### Change in volume per atom, distance to the site's neighbours and density of states near the Fermi level of point defects in crystals that contain hafnium from calculation

For 7 point defects in crystals that contain hafnium, the change in volume per atom, distance to the site's neighbours and density of states near the Fermi level listed here were calculated with PBEsol, using VASP 6.6.1.

| crystal | crystal structure | defect | change in volume (%) | mean distance to neighbours (Å) | DOS within 0.4 eV of the Fermi level (states/eV per atom) |
|---|---|---|---|---|---|
| HfTi3N4 | R-3m | C-doped, cell of 32 atoms | 0.5 | 2.158 | 0.372 |
| Hf4CN | Cmmm | Ta-doped, cell of 24 atoms | -0.9 | 2.186 | 0.465 |
| ZrHfN2 | P-3m1 | V-doped, cell of 32 atoms | -1.4 | 2.205 | 0.300 |
| Zr4HfN5 | I4/mmm | 25% Ti | -3.6 | 2.219 | 0.358 |
| Zr3HfN4 | Pm-3m | C-doped, cell of 64 atoms | 0.3 | 2.255 | 0.338 |
| Zr2HfN3 | P-3m1 | 8.33% Nb | -0.6 | 2.290 | 0.320 |
| Hf3CN2 | P-3m1 | 16.7% Pb | 10.6 | 2.856 | 0.183 |

A higher density of states near the Fermi level is, for the most part, accompanied by a smaller distance to the site's neighbours. An exception appears with C-doped Zr3HfN4 and V-doped ZrHfN2. Although C-doped Zr3HfN4 has the higher density of states near the Fermi level (0.338 states/eV per atom against 0.300 states/eV per atom), its distance to the site's neighbours of 2.255 Å is larger than the 2.205 Å of V-doped ZrHfN2. At the top of the range in density of states near the Fermi level stands Ta-doped Hf4CN with 0.465 states/eV per atom, while Hf3CN2 with 16.7% Pb, with 0.183 states/eV per atom, sits at the bottom.